The following values of density and volume per atom were obtained from PBEsol calculations in Quantum ESPRESSO for 11 crystals of the CsCl type that contain mercury. The mean atomic mass is given by the formula of each crystal and does not come from the calculations.

```
crystal  mean atomic mass (u)  density (g/cm³)  volume per atom (Å³)
TlHg                      202            12.80                 26.26
LaHg                      170             9.98                 28.23
BaHg                      169             8.18                 34.29
AgHg                      154            13.65                 18.77
YHg                       145             9.76                 24.64
SrHg                      144             7.94                 30.12
MnHg                      128            12.57                 16.87
CaHg                      120             7.78                 25.68
MgHg                      112             9.20                 20.29
HgO                       108            13.75                 13.08
LiHg                      104             9.93                 17.34
```

Crystals with a larger volume per atom tend to have a higher mean atomic mass as well. An exception is found in CaHg and AgHg: although the volume per atom of CaHg is larger (25.68 Å³ against 18.77 Å³), its mean atomic mass is lower than that of AgHg (120 u against 154 u). The largest volume per atom in the table belongs to BaHg, at 34.29 Å³, and the smallest to HgO, at 13.08 Å³.